## Results for sheets that contain zirconium: in-plane Young's modulus and mean nearest-neighbour distance

We calculated in-plane Young's modulus and mean nearest-neighbour distance for 7 sheets that contain zirconium. The method was PET-OMat-S and the program was UPET 0.3.1. The results are collected in the table below.

```
crystal	in-plane Young's modulus (N/m)	mean nearest-neighbour distance (Å)
ZrSn3SeS7	55.85	2.572
ZrTiS6	81.18	2.301
ZrS3	79.90	2.346
ZrPtSe4	43.47	2.576
ZrO2	146.25	2.126
ZrSnSe4	45.97	2.714
ZrSnTe4	27.63	2.926
```

ZrO2 has the highest in-plane Young's modulus in the table, 146.25 N/m. At the other end, ZrSnTe4 has the lowest in-plane Young's modulus, 27.63 N/m. Most crystals with a higher in-plane Young's modulus have a smaller mean nearest-neighbour distance. This is a tendency, not a strict rule. Not every pair fits. Compare ZrSnSe4 (in-plane Young's modulus 45.97 N/m, mean nearest-neighbour distance 2.714 Å) with ZrPtSe4 (in-plane Young's modulus 43.47 N/m, mean nearest-neighbour distance 2.576 Å). The in-plane Young's modulus is higher for ZrSnSe4, and yet the mean nearest-neighbour distance is larger. It helps to look at a subset. Among the crystals, 3 contain tin. Their mean in-plane Young's modulus is 43.15 N/m, against 87.70 N/m for the remaining ones.